Table of crystals that contain bismuth: bulk modulus, density and mean nearest-neighbour distance

This table covers 8 crystals that contain bismuth. For each, the bulk modulus, density and mean nearest-neighbour distance were computed with PET-OMat-S. UPET 0.3.1 was used.

| crystal | bulk modulus (GPa) | density (g/cm³) | mean nearest-neighbour distance (Å) |
|---|---|---|---|
| ZnBiS (Pnma) | 23.87 | 6.12 | 2.5324 |
| Ca2ZnBi2 (Ibam) | 34.21 | 6.09 | 2.9697 |
| AlIn3BiAs3 (Amm2) | 44.58 | 5.50 | 2.6611 |
| BaPd2Bi2 (P4/mmm) | 48.10 | 9.11 | 2.9891 |
| GeBi2Te2Se2 (R-3m) | 48.94 | 7.43 | 2.9595 |
| Mn2BiSbO6 (Cm) | 76.41 | 6.60 | 2.0124 |
| Pt2Bi3P (P2_1) | 88.95 | 12.19 | 2.5983 |
| TaNb3Ge4Bi2Sb2 (I4mm) | 116.45 | 9.70 | 2.7977 |

The bulk modulus ranges from 23.87 GPa for ZnBiS to 116.45 GPa for TaNb3Ge4Bi2Sb2. Crystals with a higher bulk modulus mostly have a higher density as well. This is a tendency, not a strict rule. One exception is AlIn3BiAs3 compared with ZnBiS: AlIn3BiAs3 has the higher bulk modulus of the two (44.58 GPa against 23.87 GPa), yet its density is lower (5.50 g/cm³ against 6.12 g/cm³).